The minimum direct gap, density and shear modulus of crystals that contain zinc

For this report I calculated the minimum direct gap, density and shear modulus of 7 crystals that contain zinc with optPBE-vdW, using VASP 6.6.1, and the results are collected in the table.

| crystal | structure | minimum direct gap (eV) | density (g/cm³) | shear modulus (GPa) |
|---|---|---|---|---|
| Zn2AlAgTe4 | I-42m | 0.88 | 5.2 | 18.20 |
| Zn2AlAuTe4 | I-42m | 0.51 | 5.9 | 19.33 |
| Zn2GaPN4 | I-4 | 2.78 | 5.4 | 100.61 |
| NaZn2AlTe4 | I-42m | 1.09 | 4.4 | 11.81 |
| ZnBeTe2 | P3m1 | 1.73 | 5.2 | 27.57 |
| ZnAlPSe | R3m | 1.92 | 3.8 | 36.79 |
| Zn3Be2Se4S | I-4m2 | 1.82 | 4.5 | 34.10 |

There is a rough trend in the table. The crystals with a higher shear modulus usually also have a larger minimum direct gap. I noticed at least one case that does not fit. With 19.33 GPa, the shear modulus of Zn2AlAuTe4 is higher than the 11.81 GPa of NaZn2AlTe4, but the minimum direct gap of Zn2AlAuTe4 is smaller, at 0.51 eV against 1.09 eV. Of all the crystals in the table, Zn2GaPN4 has the highest shear modulus (100.61 GPa) and NaZn2AlTe4 the lowest (11.81 GPa). Not all of these crystals are necessarily possible to make, and calculations like mine cannot show which are. Some exist only on paper.